We calculated the maximum atomic spin moment and defect formation energy of 16 point defects in crystals that contain cobalt with PBEsol, using SIESTA. The results are summarized in the table.

```
crystal,crystal structure,defect,max. spin moment of an atom (μB),defect formation energy (eV)
ZnCoTe2,P-4m2,"Te vacancy, +3% biaxial strain in the (001) plane, cell of 31 atoms",1.8,3.749
VCoSb,half-Heusler,"Sb vacancy, cell of 23 atoms",1.8,3.412
FeCo2Ni,I-4m2,"Co vacancy (site 1 of 2), cell of 31 atoms",2.6,2.222
Al4CoNiRu2,R-3m,"Co-on-Al antisite (8-fold site), cell of 32 atoms",1.7,2.095
MnBe2Co,Heusler,"Mn vacancy, cell of 31 atoms",2.6,1.750
NaCoO2,R-3m,"Na vacancy, cell of 27 atoms",0.1,1.621
AlCo2,P-3m1,"Co vacancy (next to 8 Co), cell of 35 atoms",1.7,1.558
Zn11Co2,I-43m,"Zn vacancy (site 2 of 3), cell of 25 atoms",0.4,1.503
Al4CoNiRh2,P4/mmm,"Al-on-Co antisite, cell of 32 atoms",0.3,1.435
Al5Co2Cu2Pt,P4mm,"Co vacancy (site 2 of 2), cell of 39 atoms",0.5,1.188
CoO,R-3m,"H interstitial, cell of 29 atoms",2.3,1.104
LiCo2,P6_3/mmc,"Li-on-Co antisite (site 1 of 2), cell of 36 atoms",1.6,0.795
CoNiCu4,R-3m,"Co-on-Ni antisite, cell of 24 atoms",1.5,0.715
FeCo4Ni3,P-4m2,"Fe-on-Ni antisite (next to 4 Co, 4 Fe and 4 Ni), cell of 32 atoms",2.7,0.234
CoAu3,Cu3Au type,"B interstitial, cell of 33 atoms",1.8,0.043
Al7Co,P-6m2,"Co-on-Al antisite (site 4 of 4), cell of 32 atoms",0.4,-0.084
```

At 3.749 eV, the defect formation energy of the Te vacancy in ZnCoTe2 is the highest in the set. At the other end is the Co-on-Al antisite in Al7Co, with -0.084 eV. Across these entries, the defect formation energy and the maximum atomic spin moment vary without an evident pattern between them.